Here are the formation energy and band gap of 7 crystals that contain phosphorus, as obtained from PBEsol+D3(BJ) calculations with GPAW. Unlike the other columns, the mean atomic mass comes from the formula, not from the calculations. Band gaps calculated with PBEsol+D3(BJ) are usually smaller than measured ones.

```
crystal              formation energy (eV/atom)  mean atomic mass (u)  band gap (eV)
Cu2PI (P3m1)                              0.112                    71          0.000
Al4SbAsP2 (Amm2)                         -0.307                    46          0.309
Ga3AsP2 (P3m1)                           -0.310                    58          1.262
AlGa2SbP4 (P-4m2)                        -0.069                    52          0.000
Al2BAsP2 (I-4m2)                         -0.179                    34          0.501
CsBa2PBr2 (P-6m2)                        -1.735                   100          1.123
Al2GaB3P3N3 (P-62m)                      -0.277                    24          0.000
```

There is a tendency for the band gap to be smaller where the formation energy is higher. An exception to this is Ga3AsP2 compared with CsBa2PBr2. Its formation energy is higher (-0.310 eV/atom against -1.735 eV/atom), and still its band gap (1.262 eV) is larger than that of CsBa2PBr2 (1.123 eV).

Al4SbAsP2 and Ga3AsP2 have nearly the same formation energy (-0.307 eV/atom and -0.310 eV/atom), but clearly different band gaps: 0.309 eV and 1.262 eV. For the 4 crystals that contain aluminium, the mean band gap comes to 0.203 eV, compared with 0.795 eV for all other entries.